For 10 crystals of space group P-3m1, we calculated the densities of states near the Fermi level with PBE in Quantum ESPRESSO 7.5, and the results are collected below. The crystal structures were relaxed beforehand with PBEsol. The mean atomic mass is not a calculated result. It follows directly from the chemical formula.

| crystal | DOS within 0.2 eV of the Fermi level (states/eV per atom) | mean atomic mass (u) |
|---|---|---|
| In3Ni2 | 0.324 | 92 |
| Zn3Te2Se | 0.385 | 88 |
| Cu5Pt | 0.330 | 85 |
| V3WAs4 | 0.536 | 80 |
| Fe5Pt | 0.992 | 79 |
| TiTaAlC | 0.271 | 67 |
| Mg3Pd2 | 0.377 | 57 |
| V3WN4 | 0.323 | 49 |
| NbV2N3 | 0.723 | 39 |
| VCo2Si6 | 0.380 | 37 |

We see no consistent pattern between the density of states near the Fermi level and the mean atomic mass among these entries. The density of states near the Fermi level of In3Ni2 and of V3WN4 is nearly identical, at 0.324 states/eV per atom and 0.323 states/eV per atom, yet the mean atomic mass is 92 u for In3Ni2 and 49 u for V3WN4.